We calculated the density, Poisson's ratio and bulk modulus of 6 crystals that contain gold with PBE, using Quantum ESPRESSO, and collected the results in the table. Since PBE usually gives volumes a bit larger than measured, its densities tend to be a bit too low.

```
crystal               density (g/cm³)  Poisson's ratio  bulk modulus (GPa)
ZnAu (CsCl type)                13.44            0.419               119.1
AuPdSn (I4/mmm)                 11.97            0.395               104.7
AuPd (P4/mmm)                   15.20            0.377               155.1
Ta3Au (Fm-3m)                   17.12            0.372               198.0
YAuSn (half-Heusler)             8.77            0.291                81.0
Be5Au (F-43m)                    7.06            0.170               141.8
```

Where the bulk modulus is higher, the density is usually higher too. One pair that goes against it is Be5Au (bulk modulus 141.8 GPa, density 7.06 g/cm³) and AuPdSn (bulk modulus 104.7 GPa, density 11.97 g/cm³). Be5Au has the higher bulk modulus, yet its density is lower.